**The band gaps of crystals that contain aluminium**

Below you will find 10 crystals that contain aluminium. Their band gaps were calculated with LDA, and PySCF 2.15.1 was the program used. For the geometry, the structures were taken as relaxed earlier with rev-vdW-DF2. Keep in mind that the mean atomic mass needs no calculation of this kind, since the formula already fixes it.

| crystal | structure | mean atomic mass (u) | band gap (eV) |
|---|---|---|---|
| AlN | P6_3/mmc | 20.5 | 1.849 |
| Al2PCl | P-6m2 | 30.1 | 0.666 |
| Al2PCl | P3m1 | 30.1 | 0.544 |
| Al2PN | P-6m2 | 24.7 | 0.451 |
| Al3B3PN5 | P3m1 | 17.9 | 0.302 |
| Al2Ge2Se5 | P-3m1 | 66.0 | 0.000 |
| AlB3P2N2 | P-6m2 | 18.7 | 0.000 |
| AlGe2SbTe5 | P3m1 | 103.6 | 0.000 |
| Al2B2PN3 | P-6m2 | 18.6 | 0.000 |
| Al2B4PN5 | P3m1 | 16.5 | 0.000 |

Of the crystals listed, 4 contain boron. Their mean band gap is 0.075 eV, while the others have a mean of 0.585 eV. Next, look at mean atomic mass against band gap. Here the values do not follow any clear pattern. Whether all of these crystals can be made is not something these calculations show. Some of them exist only on paper.